Computed band gap, ionisation energy and electron affinity of selected films with (001) faces that contain chlorine

Below are the band gap, ionisation energy and electron affinity of 14 films with (001) faces that contain chlorine. All values were calculated with HSE06@PBE in GPAW. The crystal structures had been relaxed with PBEsol before these calculations.

```
crystal          crystal structure                     film  band gap (eV)  ionisation energy (eV)  electron affinity (eV)
KClO4(001)                    Pnma                   10.9 Å           7.64                   8.816                     1.2
BaCl2(001)                    Pnma                   14.0 Å           6.43                   7.599                     1.2
NaCl(001)                rock salt                   14.0 Å           6.38                   7.724                     1.3
Na3Li2Cl5(001)                   –  14 Å, Li at the surface           6.26                   8.159                     1.9
RbCl(001)                rock salt                   13.1 Å           6.08                   7.061                     1.0
Sr2Ca3Cl10(001)                  –  10 Å, Sr at the surface           5.97                   7.236                     1.3
K2Na3Cl5(001)                    –   14 Å, K at the surface           5.86                   6.563                     0.7
Ba2Ca3Cl10(001)                  –  10 Å, Ba at the surface           5.33                   6.322                     1.0
CsAgCl2(001)                     –  11 Å, Ag at the surface           4.30                   6.575                     2.3
Na3Ag2Cl5(001)                   –  14 Å, Ag at the surface           3.20                   6.902                     3.7
Cs2AgAuCl4(001)                  –  11 Å, Au at the surface           2.76                   5.945                     3.2
AgCl(001)                rock salt                   10.9 Å           2.55                   6.551                     4.0
BiSeCl(001)                   Pnma                   11.2 Å           2.40                   6.378                     4.0
CdBiS2Cl(001)                 Pnma                   12.5 Å           1.89                   5.697                     3.8
```

The band gap and the ionisation energy tend to rise together: a larger band gap usually goes with a higher ionisation energy. BaCl2(001) goes against this tendency: its band gap is larger than that of Na3Li2Cl5(001) (6.43 eV against 6.26 eV), yet its ionisation energy is lower (7.599 eV against 8.159 eV). Another exception is found for K2Na3Cl5(001). With 5.86 eV, its band gap is larger than the 3.20 eV of Na3Ag2Cl5(001), but its ionisation energy (6.563 eV) is lower than that of Na3Ag2Cl5(001) (6.902 eV). On average, the band gap is 3.20 eV for the 4 crystals that contain silver and 5.42 eV for the rest. The largest band gap belongs to KClO4(001), at 7.64 eV, while CdBiS2Cl(001) has the smallest, at 1.89 eV.